## Maximum zone-centre phonon frequency without LO shift, minimum optical phonon frequency, band gap and mean nearest-neighbour distance of crystals of space group R3 that contain oxygen

Each row is one of 7 crystals of space group R3 that contain oxygen. The columns give the maximum zone-centre phonon frequency without LO shift, minimum optical phonon frequency, band gap and mean nearest-neighbour distance. These are calculated values (PBEsol, CP2K).

| crystal | max. phonon at Γ, no LO shift (cm⁻¹) | min. optical phonon at Γ (cm⁻¹) | band gap (eV) | mean nearest-neighbour distance (Å) |
|---|---|---|---|---|
| AlBi3O6 | 591 | 88.11 | 2.1 | 2.0821 |
| AlIn3O6 | 621 | 132.29 | 1.5 | 2.0072 |
| Sc3AlO6 | 660 | 216.58 | 4.4 | 1.9781 |
| LuTaPb2O6 | 740 | 52.05 | 1.6 | 2.0947 |
| WSn3Pb3O12 | 823 | 52.56 | 2.1 | 2.0766 |
| Ti3WPb3O12 | 873 | 53.31 | 3.4 | 1.8949 |
| WSi3Pb3O12 | 994 | 51.68 | 3.8 | 1.7856 |

WSi3Pb3O12 has the smallest mean nearest-neighbour distance of all entries. LuTaPb2O6 has the largest mean nearest-neighbour distance. Crystals with a larger mean nearest-neighbour distance tend to have a smaller band gap. The trend is not strict. For AlBi3O6 the mean nearest-neighbour distance is 2.0821 Å, for AlIn3O6 it is 2.0072 Å. So AlBi3O6 has the larger mean nearest-neighbour distance. But the band gap of AlBi3O6 (2.1 eV) is larger than that of AlIn3O6 (1.5 eV).